# Table of mean nearest-neighbour distance, surface energy, minimum direct gap and ionisation energy for films that contain magnesium

This table lists the mean nearest-neighbour distance, surface energy, minimum direct gap and ionisation energy of 8 films that contain magnesium, which I calculated with HSE06 in the unnamed code.

```
crystal	crystal structure	film	mean nearest-neighbour distance (Å)	surface energy (J/m²)	minimum direct gap (eV)	ionisation energy (eV)
MgNiO3(0001)	R-3	9.0 Å	1.8644	0.81	3.3	9.05
MgHgTe2(110)	I-42d	9.1 Å	2.7589	0.22	2.2	5.86
SrMg2As2(10-11)	P-3m1	10.1 Å	2.7405	0.52	2.2	4.18
Mg2CdHgTe4(11-20)	P3m1	9.2 Å	2.7578	0.22	2.4	5.92
MgAg2GeTe4(100)	I-42m	15.8 Å	2.6469	0.42	0.8	6.04
Mg2CdSe3(010)	Cc	19.0 Å	2.5648	0.41	3.0	6.73
MgHgS2(010)	Cm	8.2 Å	2.4212	0.39	2.8	6.70
BaMg2As2(11-20)	P-3m1	11.2 Å	2.7711	0.72	1.8	4.33
```

Most crystals with a larger mean nearest-neighbour distance come out with a lower ionisation energy. Compare MgHgTe2(110) with SrMg2As2(10-11). With 2.7589 Å against 2.7405 Å, MgHgTe2(110) has a larger mean nearest-neighbour distance, yet its ionisation energy of 5.86 eV is higher than the 4.18 eV of SrMg2As2(10-11). The mean nearest-neighbour distance ranges from 1.8644 Å for MgNiO3(0001) up to 2.7711 Å for BaMg2As2(11-20).